We calculated the elastic constant C44, longitudinal speed of sound, Poisson's ratio and transverse speed of sound of 14 crystals of two elements with r2SCAN+D3(BJ) in VASP 6.6.1, and the results are listed below.

| crystal | C44 (GPa) | longitudinal speed of sound (km/s) | Poisson's ratio | transverse speed of sound (km/s) |
|---|---|---|---|---|
| RuS2 (Pa-3) | 107.11 | 7.714 | 0.212 | 4.67 |
| GaP (zinc blende) | 75.81 | 6.372 | 0.232 | 3.76 |
| AlP (Pa-3) | 60.93 | 8.088 | 0.232 | 4.78 |
| AlSb (zinc blende) | 41.74 | 4.888 | 0.263 | 2.77 |
| InSb (zinc blende) | 30.19 | 3.663 | 0.285 | 2.01 |
| LuIn3 (Cu3Au type) | 28.29 | 3.351 | 0.303 | 1.78 |
| SrH2 (fluorite) | 26.38 | 4.961 | 0.213 | 2.99 |
| Ca2Si (antifluorite) | 23.57 | 6.305 | 0.216 | 3.80 |
| InAs (wurtzite) | 23.29 | 4.169 | 0.293 | 2.26 |
| Mg3Sb2 (P-3m1) | 18.14 | 4.332 | 0.308 | 2.28 |
| Sr2Si (antifluorite) | 15.49 | 4.388 | 0.244 | 2.55 |
| CuBr (wurtzite) | 9.03 | 3.529 | 0.405 | 1.41 |
| Ba2Si (antifluorite) | 8.04 | 3.160 | 0.280 | 1.75 |
| LiI (wurtzite) | 4.96 | 2.662 | 0.356 | 1.26 |

No crystal here goes above the elastic constant C44 of RuS2, which is 107.11 GPa, or below that of LiI, which is 4.96 GPa. If you sort the crystals by longitudinal speed of sound, the elastic constant C44 generally climbs along with it, if not at every single step. Sr2Si goes against this: its longitudinal speed of sound is higher than that of LuIn3 (4.388 km/s against 3.351 km/s), yet its elastic constant C44 is lower (15.49 GPa against 28.29 GPa). GaP and Ca2Si have nearly the same longitudinal speed of sound (6.372 km/s and 6.305 km/s), but their elastic constant C44 differs clearly (75.81 GPa against 23.57 GPa). Ca2Si 23.57 GPa, Sr2Si 15.49 GPa, Ba2Si 8.04 GPa: along this series, where one element moves down its group, the elastic constant C44 falls at every step.